Computed formation energy and lattice parameter a of crystals of space group P-4m2 that contain selenium

For 12 crystals of space group P-4m2 that contain selenium, the formation energy and lattice parameter a were calculated with SevenNet-0 in SevenNet and collected in the table below.

| crystal | formation energy (eV/atom) | a (Å) |
|---|---|---|
| Be2SeS | -0.9333 | 3.538 |
| Al3AuAs2Se2 | -0.4777 | 4.041 |
| Li2NbSe2 | -0.6072 | 4.105 |
| GaIn2Cu3Se6 | -0.4566 | 4.108 |
| Hg2SeS | -0.1654 | 4.334 |
| HfSiSe4 | -0.5398 | 4.414 |
| Cd2TeSe | -0.5499 | 4.525 |
| LuTaSe4 | -0.9765 | 4.566 |
| Zr2HfTiSe8 | -1.1019 | 4.601 |
| ZrHfSe4 | -1.1641 | 4.630 |
| HfSnSe4 | -0.7043 | 4.636 |
| Pb2SeS | -0.4269 | 4.759 |

Across these crystals, the formation energy and the lattice parameter a varied without any clear relation to each other.

Calculations of this kind do not show whether a crystal can be made, and some of the crystals here exist only on paper.